**Arsenic-doped crystals: change in volume per atom and distance to the site's neighbours**

For 9 arsenic-doped crystals, we calculated change in volume per atom and distance to the site's neighbours with GFN1-xTB, using tblite. The results are given in the following table.

| crystal | crystal structure | defect | change in volume (%) | mean distance to neighbours (Å) |
|---|---|---|---|---|
| Ge3Sn | R3m | As-doped, cell of 28 atoms | 0.033 | 2.6090 |
| Si3Sn | R3 | As-doped, cell of 24 atoms | -1.061 | 2.5732 |
| SiGe3 | R-3m | As-doped, +1% biaxial strain in the (0001) plane, cell of 32 atoms | 0.069 | 2.5644 |
| Si3Ge4Sn | Pmm2 | As-doped, cell of 32 atoms | -0.660 | 2.5500 |
| SiGe2 | Cmcm | As-doped, cell of 24 atoms | -0.062 | 2.5494 |
| WS2 | P6_3/mmc | As-doped, +2.4% biaxial strain in the (0001) plane, cell of 24 atoms | -1.859 | 2.5213 |
| SiGe | I-4m2 | As-doped, −0.8% biaxial strain in the (001) plane, cell of 30 atoms | -0.059 | 2.4877 |
| SiSn | zinc blende | As-doped, cell of 32 atoms | -1.387 | 2.4425 |
| C | P6_3/mmc | As-doped, cell of 48 atoms | 4.771 | 1.7945 |

Among these crystals, As-doped C has the largest change in volume per atom (4.771 %), while As-doped WS2 has the smallest (-1.859 %). Comparing the change in volume per atom with the distance to the site's neighbours across the table reveals no consistent pattern.